The table below lists the volume per atom and density of 18 crystals that contain germanium, all calculated with r2SCAN in the unnamed plane-wave code.

| crystal | structure | volume per atom (Å³) | density (g/cm³) |
|---|---|---|---|
| GeSb | Pmna | 24.2 | 6.66 |
| Co4SiGe3 | R3 | 11.6 | 8.60 |
| GeSn | F222 | 23.2 | 6.85 |
| NiPd2IrGe2 | P2_1/m | 14.6 | 11.57 |
| ThNi2Ge2 | I4/mmm | 16.8 | 9.80 |
| Si3Ge4Sn | P3m1 | 23.1 | 4.44 |
| Nb3GeO8 | P4/mmm | 10.4 | 6.37 |
| Co4Ni4Si5Ge3 | Pm | 12.2 | 7.07 |
| Ni4Pd4Si5Ge3 | Pm | 13.9 | 7.63 |
| TiRuGe | P-62m | 14.9 | 8.22 |
| HfGeSe | P4/nmm | 18.8 | 9.71 |
| TiSiGe | C2/c | 14.9 | 5.52 |
| HgGeTeS | P4/mmm | 24.5 | 7.34 |
| Mg4ZrGeO8 | I-4 | 12.9 | 3.57 |
| Si7GeSn2 | Cm | 23.0 | 3.66 |
| NiGe | P6/mmm | 13.9 | 7.84 |
| SrGaGe | P-6m2 | 24.8 | 5.13 |
| Ti2VGe6 | C222 | 15.3 | 7.02 |

If you sort the crystals by volume per atom, the density jumps around without any clear trend. Density is mean atomic mass over volume per atom. With u for the mass and Å³ for the volume, a factor of 1.6605 turns this into g/cm³. Averaged over the 3 crystals that contain tin, the density is 4.98 g/cm³. For the remaining crystals the mean is 7.47 g/cm³. Of the crystals in the table, NiPd2IrGe2 has the highest density (11.57 g/cm³) and Mg4ZrGeO8 the lowest density (3.57 g/cm³).